**Table of mean nearest-neighbour distance, formation energy and minimum direct gap: crystals that contain oxygen**

This table covers 10 crystals that contain oxygen. Their mean nearest-neighbour distance, formation energy and minimum direct gap come from PBE calculations run in VASP.

| crystal | mean nearest-neighbour distance (Å) | formation energy (eV/atom) | minimum direct gap (eV) |
|---|---|---|---|
| Ba3TiO5 (I4/mcm) | 2.2448 | -2.8921 | 2.78 |
| Mg2Cd3O5 (C2/m) | 2.1854 | -1.6298 | 1.36 |
| KLaTi2O6 (Fm-3m) | 2.1299 | -3.0141 | 1.74 |
| SrTiO3 (P6_3/mmc) | 2.1011 | -3.1238 | 1.79 |
| ZrHfO4 (P2_1) | 2.0882 | -3.5137 | 3.78 |
| La2Ti3ZnO10 (I-4m2) | 1.9898 | -3.0259 | 2.31 |
| Li2HfWO6 (C2) | 1.9787 | -2.5741 | 3.52 |
| KZr2AlO6 (Amm2) | 1.9777 | -2.8547 | 3.54 |
| Hf3SiGe2O12 (P2) | 1.7723 | -2.6625 | 4.42 |
| TiSi2CO8 (P3) | 1.5381 | -2.3803 | 3.81 |

Of all entries, Hf3SiGe2O12 reaches the largest minimum direct gap (4.42 eV) and Mg2Cd3O5 the smallest (1.36 eV). In most pairs, the crystal with the larger minimum direct gap has the smaller mean nearest-neighbour distance.

The tendency fails for Ba3TiO5 and KLaTi2O6. Although Ba3TiO5 has the larger minimum direct gap, 2.78 eV against 1.74 eV, its mean nearest-neighbour distance of 2.2448 Å is larger than the 2.1299 Å of KLaTi2O6. With almost equal minimum direct gaps of 3.78 eV and 3.81 eV, the crystals ZrHfO4 and TiSi2CO8 still differ in mean nearest-neighbour distance, at 2.0882 Å and 1.5381 Å. For the rest of the table the mean minimum direct gap is 2.48 eV, compared with 3.91 eV for the 3 crystals that contain hafnium.